Calculations with PBEsol in FLEUR gave the densities of states near the Fermi level of 12 crystals of space group R3m. The table shows the results. All structures were first relaxed with PBE. The calculations here used those structures. The mean atomic mass comes from the chemical formula, not from the calculations.

<table>
<tr><th>crystal</th><th>mean atomic mass (u)</th><th>DOS within 0.2 eV of the Fermi level (states/eV per atom)</th></tr>
<tr><td>AgPtIr3</td><td>176</td><td>1.208</td></tr>
<tr><td>Au3Pd3Sn2</td><td>143</td><td>0.441</td></tr>
<tr><td>Ni3Ag3Sn2</td><td>92</td><td>0.554</td></tr>
<tr><td>ZrHf4CN4</td><td>87</td><td>0.312</td></tr>
<tr><td>TaNbCN</td><td>75</td><td>0.292</td></tr>
<tr><td>HfNbCN</td><td>74</td><td>0.336</td></tr>
<tr><td>TiWCN</td><td>64</td><td>0.340</td></tr>
<tr><td>TiTaNb2N4</td><td>59</td><td>0.451</td></tr>
<tr><td>AlGaSbN</td><td>58</td><td>0.338</td></tr>
<tr><td>ZrNbCN</td><td>53</td><td>0.337</td></tr>
<tr><td>TiNbCN</td><td>42</td><td>0.352</td></tr>
<tr><td>MoSiC2</td><td>37</td><td>0.400</td></tr>
</table>

Of all crystals here, AgPtIr3 has the highest density of states near the Fermi level, with 1.208 states/eV per atom. At the other end is TaNbCN, with 0.292 states/eV per atom. In this set, the density of states near the Fermi level does not follow the mean atomic mass in any clear way. The series TiNbCN 0.352 states/eV per atom, ZrNbCN 0.337 states/eV per atom, HfNbCN 0.336 states/eV per atom changes one element down a group. Its density of states near the Fermi level goes down at each step. Calculations of this kind cannot tell whether each crystal can be made. Some of them are known only on paper.